Below are calculated values of Poisson's ratio and elastic constant C33 for 13 crystals that contain aluminium. The calculations used PBEsol in Quantum ESPRESSO 7.5.

```
crystal,structure,Poisson's ratio,C33 (GPa)
HgAl2Se4,I-4,0.2669,53.7
SrAlSiH,P3m1,0.1855,59.8
AlHgSbSe,R3m,0.3136,96.1
AlGaBiAs,P3m1,0.2917,107.4
Al2GaAs3,I-4m2,0.2608,108.2
Al2BSb2As,I-4m2,0.2618,122.8
Al3P2N,I-4m2,0.2865,129.5
Al2AsP,R-3m,0.2858,151.6
Al4AsP3,R3m,0.2733,160.0
AlBP2,P3m1,0.2281,303.2
AlInO3,R3m,0.3048,322.9
Sc2AlInN4,P4/mmm,0.2181,334.4
NbAlRu2,P4/mmm,0.2875,426.8
```

The Poisson's ratio and the elastic constant C33 show no clear relation in this table. A similar Poisson's ratio does not mean a similar elastic constant C33. Al3P2N has 0.2865 and 129.5 GPa, while NbAlRu2 has 0.2875 and 426.8 GPa.